Films with (010) faces and their band gap, electron affinity and ionisation energy

GPAW calculations with PBE supplied the band gap, electron affinity and ionisation energy of the 11 films with (010) faces tabulated below. Structural relaxation preceded these calculations and was done with PBEsol.

```
crystal        crystal structure    film  band gap (eV)  electron affinity (eV)  ionisation energy (eV)
PbF2(010)                   Pnma   5.8 Å            4.3                     1.5                    5.80
HfO2(010)                 P2_1/c  10.3 Å            1.8                     1.8                    3.60
Sb4Te5Se(010)               C2/m   4.2 Å            1.2                     3.4                    4.53
AlGaInP3(010)                 Cm   3.9 Å            2.0                     3.7                    5.66
Ta2O5(010)                  Cmmm   6.5 Å            1.7                     3.8                    5.58
GaInAsP(010)                  Pm  14.2 Å            1.1                     3.9                    4.95
Sn2S3(010)                  Pnma   7.6 Å            1.7                     3.9                    5.58
Sn2TeS(010)                   Cm   6.4 Å            0.2                     4.1                    4.24
In3Sb2P(010)                Imm2  13.4 Å            0.4                     4.2                    4.55
SiO2(010)                     Cc  13.1 Å            1.7                     4.4                    6.17
Ga2InP3(010)                Imm2   5.9 Å            0.2                     5.1                    5.30
```

A larger electron affinity goes, on the whole, with a smaller band gap. Compared with GaInAsP(010), SiO2(010) has a larger electron affinity, 4.4 eV against 3.9 eV. Even so, its band gap of 1.7 eV is larger than that of GaInAsP(010), 1.1 eV.